### The lattice parameter c and mean nearest-neighbour distance of crystals of space group Pmmm that contain tellurium, as calculated

For 7 crystals of space group Pmmm that contain tellurium, I calculated the lattice parameter c and mean nearest-neighbour distance with PBEsol in SIESTA, and the results are in the table below.

```
crystal	c (Å)	mean nearest-neighbour distance (Å)
Mg3HgTe2Se2	8.21	2.8547
Mg3CdTe2Se2	8.17	2.8658
Hf2SiGeTe8	9.57	2.7858
Mg3SnTe2Se2	8.26	2.8784
SiGeSn2Te8	9.66	2.8022
Zr2SiGeTe8	9.70	2.7958
Mg3PtTe2Se2	8.01	2.7591
```

As far as this table goes, knowing the lattice parameter c tells you little about the mean nearest-neighbour distance.